For 9 crystals that contain copper, the densities of states at the Fermi level were calculated with PBEsol. The program used was GPAW. The table below shows the results. The crystal structures were relaxed beforehand with a different method, PBE. Only the mean atomic mass does not come from the calculations. It is computed from the formula.

| crystal | structure | mean atomic mass (u) | DOS at the Fermi level (states/eV per atom) |
|---|---|---|---|
| CoCu5Sn2 | Pmm2 | 76.76 | 0.56 |
| ZnCuSn2O6 | R3 | 46.23 | 0.47 |
| NiCu5Sn2 | Pmm2 | 76.73 | 0.35 |
| GaCu7 | P2/m | 64.32 | 0.33 |
| AlCu7 | P2/m | 58.98 | 0.32 |
| GaNi2Cu2Ag3 | Pmmm | 79.73 | 0.31 |
| Cu3Au3Sn2 | Pm | 127.37 | 0.29 |
| Cu5AgSn2 | Pmm2 | 82.88 | 0.26 |
| GaCu2Ag3Pd2 | Pmmm | 91.66 | 0.22 |

Crystals with a higher density of states at the Fermi level mostly have a lower mean atomic mass. This is a tendency, not a strict rule. The tendency does not hold for CoCu5Sn2 and AlCu7. For CoCu5Sn2, the density of states at the Fermi level is 0.56 states/eV per atom and the mean atomic mass is 76.76 u. For AlCu7, they are 0.32 states/eV per atom and 58.98 u. So CoCu5Sn2 has the higher density of states at the Fermi level but the higher mean atomic mass. The highest density of states at the Fermi level in the table belongs to CoCu5Sn2 (0.56 states/eV per atom), and the lowest to GaCu2Ag3Pd2 (0.22 states/eV per atom).